Crystals that contain phosphorus and their calculated densities of states near the Fermi level

Calculated values of the densities of states near the Fermi level for 15 crystals that contain phosphorus are summarized below. The calculations used HSE06 as implemented in VASP. The calculations start from structures that had been relaxed with r2SCAN. Unlike the other columns, the mean atomic mass is fixed by the formula and was not calculated.

| crystal | mean atomic mass (u) | DOS within 0.2 eV of the Fermi level (states/eV per atom) |
|---|---|---|
| AlGa2PN2 (P3m1) | 37.57 | 0.036 |
| SiSnP2 (I-42d) | 52.19 | 0.058 |
| Y4Sb2AsP (P2/m) | 88.13 | 0.086 |
| AlP (NiAs type) | 28.98 | 0.088 |
| Lu4Sb2AsP (P2/m) | 131.16 | 0.093 |
| Sc4Sb2AsP (P2/m) | 66.16 | 0.116 |
| WP2 (C2/m) | 81.93 | 0.178 |
| BP (NiAs type) | 20.89 | 0.198 |
| YP (CsCl type) | 59.94 | 0.232 |
| BP (WC type) | 20.89 | 0.248 |
| MoP (Pnma) | 63.46 | 0.301 |
| BaSrCuP2 (Cmc2_1) | 70.09 | 0.411 |
| In2AsP (P4/mmm) | 83.88 | 0.427 |
| Ti4Sb2AsP (P2/m) | 67.61 | 0.429 |
| CuSiP2 (I-42d) | 38.39 | 0.448 |

Sorting the crystals by density of states near the Fermi level does not bring any clear order into their mean atomic masses. Among these crystals, CuSiP2 has the highest density of states near the Fermi level, 0.448 states/eV per atom, and AlGa2PN2 the lowest, 0.036 states/eV per atom.